We begin with a table of 7 films that contain selenium, giving the mean nearest-neighbour distance and surface energy of each as calculated with CHGNet 0.3.0 in the program the chgnet package.

| crystal | crystal structure | film | mean nearest-neighbour distance (Å) | surface energy (J/m²) |
|---|---|---|---|---|
| Zn2SeS(11-20) | R3m | 5.8 Å | 2.34 | 0.301 |
| Sc2SeC(11-20) | R-3m | 7.0 Å | 2.37 | 1.107 |
| NaCrSeS(11-20) | R3m | 3.7 Å | 2.46 | 0.239 |
| GeSe2(110) | Pa-3 | 7.2 Å | 2.47 | 0.065 |
| MgZn2Te2Se(010) | Imm2 | 6.4 Å | 2.56 | 0.192 |
| SnSe(110) | rock salt | 4.2 Å | 2.79 | 0.098 |
| SnPb4Te4Se(100) | Imm2 | 4.6 Å | 2.96 | 0.131 |

Of all the crystals listed, Sc2SeC(11-20) has the highest surface energy (1.107 J/m²) and GeSe2(110) the lowest (0.065 J/m²). Crystals with a larger mean nearest-neighbour distance tend, on the whole, to have a lower surface energy. This does not hold for every pair. Although the mean nearest-neighbour distance of SnPb4Te4Se(100) (2.96 Å) is larger than that of GeSe2(110) (2.47 Å), the surface energy of SnPb4Te4Se(100) is higher: 0.131 J/m² against 0.065 J/m².